Table of maximum atomic spin moment and band gap on the k-point mesh for crystals of four elements

For 13 crystals of four elements I give here the maximum atomic spin moment and band gap on the k-point mesh. The values come from my own calculations with r2SCAN, run in VASP 6.6.1. Before these calculations I relaxed the crystal structures with a different method, PBE+U. Gaps under 0.1 eV are given as zero. Mean atomic masses are taken from the formula of each crystal. They are not calculated results.

| crystal | structure | max. spin moment of an atom (μB) | gap on the k-point mesh (eV) | mean atomic mass (u) |
|---|---|---|---|---|
| MgZn3Ni3O8 | R-3m | 1.4 | 0.0 | 34.97 |
| Fe2CoBO5 | P-1 | 4.0 | 0.0 | 29.05 |
| MnCoNi4O8 | F-43m | 3.8 | 0.0 | 34.05 |
| Ca3Mn4BiO12 | Pm | 3.2 | 0.0 | 37.05 |
| LaCo2Bi2O7 | Cmc2_1 | 2.8 | 0.0 | 65.56 |
| Cs2KMn2F9 | P6_3/mmc | 3.8 | 0.2 | 41.84 |
| Mn3Bi4O6F6 | I-43m | 4.6 | 0.6 | 63.72 |
| Mg2FeOF4 | Cmcm | 3.7 | 1.1 | 24.56 |
| Sr3Mn2O5F2 | I4/mmm | 3.5 | 1.1 | 40.89 |
| MnZnBi2O6 | R3 | 2.9 | 1.3 | 63.43 |
| Na3Li5CrO6 | P6_3cm | 1.9 | 1.9 | 16.78 |
| Ta2NiPb3O9 | Cm | 1.7 | 2.1 | 79.08 |
| MnTl2Ge2O6 | Fdd2 | 4.5 | 2.1 | 64.09 |

In this table the maximum atomic spin moment and the band gap on the k-point mesh show no clear relation.